# Overview of work function and density of states near the Fermi level for films with (10-10) faces

For 6 films with (10-10) faces we calculated the work function and density of states near the Fermi level with SCAN in GPAW, and the results are in the table below. All geometries were relaxed with PBEsol beforehand.

| crystal | crystal structure | film | work function (eV) | DOS within 0.2 eV of the Fermi level (states/eV per atom) |
|---|---|---|---|---|
| Pt2Ge(10-10) | P-62m | 11.7 Å | 5.21 | 0.29 |
| Cu5W(10-10) | P6_322 | 7.7 Å | 4.20 | 0.70 |
| Pt2TeSe(10-10) | – | 7 Å, Se at the surface | 5.33 | 0.63 |
| SiC(10-10) | NiAs type | 12.4 Å | 6.07 | 0.34 |
| ZrTa2C3(10-10) | P-3m1 | 11.0 Å | 4.48 | 0.26 |
| Ni3Te2S(10-10) | – | 10 Å, S at the surface | 5.41 | 0.59 |

There is no clear pattern linking the work function to the density of states near the Fermi level in this table. Of all crystals in the table, SiC(10-10) has the largest work function (6.07 eV) and Cu5W(10-10) the smallest work function (4.20 eV).